For 18 crystals of space group P1, we calculated the volume per atom and band gap using PBEsol as implemented in VASP, and the results are collected here. The mean atomic mass comes from the formula alone and needs no calculation. As is usual for PBEsol, the band gaps are expected to be smaller than measured.

\begin{tabular}{lrrr}
\hline
crystal & mean atomic mass (u) & volume per atom (Å³) & band gap (eV) \\
\hline
AlGaIn2Te6 & 109.19 & 33.21 & 0.59 \\
MgGeSbAs & 73.40 & 27.76 & 0.00 \\
Zn2Pb2SbAsP2 & 100.47 & 26.22 & 0.00 \\
Ga2CuAgTe2SeS & 84.64 & 24.54 & 0.23 \\
ZnHgSnSeS3 & 79.98 & 24.52 & 1.02 \\
ZrCdAu6Se4S2 & 126.10 & 23.46 & 0.36 \\
Ga6In2SbAsP6 & 64.41 & 22.63 & 0.62 \\
Al2Ga2AsPN2 & 40.91 & 15.75 & 0.00 \\
TaNbP2 & 83.95 & 15.50 & 0.00 \\
AlGa7C2O8 & 37.06 & 13.51 & 2.87 \\
Mg4Hf2SiGeN8 & 41.69 & 12.57 & 2.70 \\
Li4GeSn3N4O4 & 36.03 & 12.44 & 1.84 \\
Ba3GeSnB6O16 & 34.23 & 12.17 & 3.39 \\
Mg4Si2GeSnO12 & 26.84 & 11.91 & 2.83 \\
LiAg3C2O6 & 37.55 & 11.91 & 0.91 \\
Zn4SiGe3N8 & 38.72 & 11.05 & 2.25 \\
ZrHfW2N4O4 & 63.12 & 10.80 & 0.86 \\
TaNb3N4O4 & 48.31 & 10.55 & 1.60 \\
\hline
\end{tabular}

In this set, the volume per atom spans 10.55 Å³ (TaNb3N4O4) to 33.21 Å³ (AlGaIn2Te6). The mean atomic mass and the volume per atom broadly rise together: where the mean atomic mass is higher, the volume per atom is mostly larger. The trend does not hold for ZrHfW2N4O4 and AlGa7C2O8. Although ZrHfW2N4O4 has the higher mean atomic mass (63.12 u versus 37.06 u), its volume per atom of 10.80 Å³ is smaller than the 13.51 Å³ of AlGa7C2O8. We see the same departure for TaNb3N4O4 compared with Li4GeSn3N4O4. The mean atomic mass is higher for TaNb3N4O4 (48.31 u against 36.03 u), yet the volume per atom is smaller for TaNb3N4O4 (10.55 Å³ against 12.44 Å³). On average, the volume per atom is 11.90 Å³ for the 7 crystals that contain oxygen and 21.56 Å³ for the others.